## Calculated volume per atom, shear modulus and transverse speed of sound for crystals that contain zirconium

The volume per atom, shear modulus and transverse speed of sound of 7 crystals that contain zirconium, calculated at the PET-OMAD-S level with UPET, are listed in the table.

| crystal | structure | volume per atom (Å³) | shear modulus (GPa) | transverse speed of sound (km/s) |
|---|---|---|---|---|
| ZrTiPd2Si4 | Pm | 15.38 | 37.2 | 2.4 |
| ZrCu2Sb2 | P-3m1 | 20.19 | 30.3 | 2.0 |
| ZrVN2 | R-3m | 10.07 | 130.9 | 4.3 |
| Zr2Hf2Si4SeS3 | I4mm | 16.74 | 82.9 | 3.5 |
| Zr2Si2SeS | P4mm | 17.27 | 75.5 | 3.7 |
| ZrAlAu | half-Heusler | 20.39 | 58.5 | 2.6 |
| Zr3TaC4 | Pm-3m | 12.17 | 159.4 | 4.3 |

In most cases, the transverse speed of sound is higher where the shear modulus is higher. An exception is provided by Zr2Hf2Si4SeS3 and Zr2Si2SeS: Zr2Hf2Si4SeS3 has the higher shear modulus (82.9 GPa against 75.5 GPa), yet its transverse speed of sound is lower (3.5 km/s against 3.7 km/s).